## Crystals that contain hafnium: maximum zone-centre phonon frequency without LO shift, density and Poisson's ratio

For 10 crystals that contain hafnium, we calculated the maximum zone-centre phonon frequency without LO shift, density and Poisson's ratio. The calculations used PET-OMAD-S and were carried out in UPET. The calculations did not produce the mean atomic mass. It follows from the formula of each crystal.

```
crystal     structure  max. phonon at Γ, no LO shift (cm⁻¹)  density (g/cm³)  mean atomic mass (u)  Poisson's ratio
Zr2HfTiSi8       Amm2                                452.67              5.6                    53           0.2097
ZrHfTi2S8        C2/m                                348.49              4.2                    52           0.2328
Hf2NbCN2         Imm2                                641.12             12.0                    82           0.2478
ZrHf3TiN5        Imm2                                581.56             11.2                    74           0.2541
HfTiVN3          P3m1                                600.92              9.1                    53           0.2720
HfTa2W2C5        C2/m                                698.03             14.8                    97           0.2808
Hf3Ge           Pm-3n                                200.91             13.0                   152           0.3031
HfO2         P4_2/nmc                                654.39             10.7                    70           0.3236
HfPd2          I4/mmm                                187.55             13.1                   130           0.3641
HfTaCu2         P-6m2                                205.40             12.8                   122           0.4268
```

The Poisson's ratio is highest for HfTaCu2 (0.4268) and lowest for Zr2HfTiSi8 (0.2097). There is a clear tendency here. The Poisson's ratio is usually higher when the mean atomic mass is higher. Compare Hf2NbCN2 with HfTiVN3. The mean atomic mass is 82 u for Hf2NbCN2 and 53 u for HfTiVN3. The Poisson's ratio is 0.2478 for Hf2NbCN2 and 0.2720 for HfTiVN3. So Hf2NbCN2 has the higher mean atomic mass but the lower Poisson's ratio. Crystals that contain zirconium number 3 here. They have a mean Poisson's ratio of 0.2322, while the others have one of 0.3169. These results say nothing about whether each crystal can be made. Some of them are purely theoretical.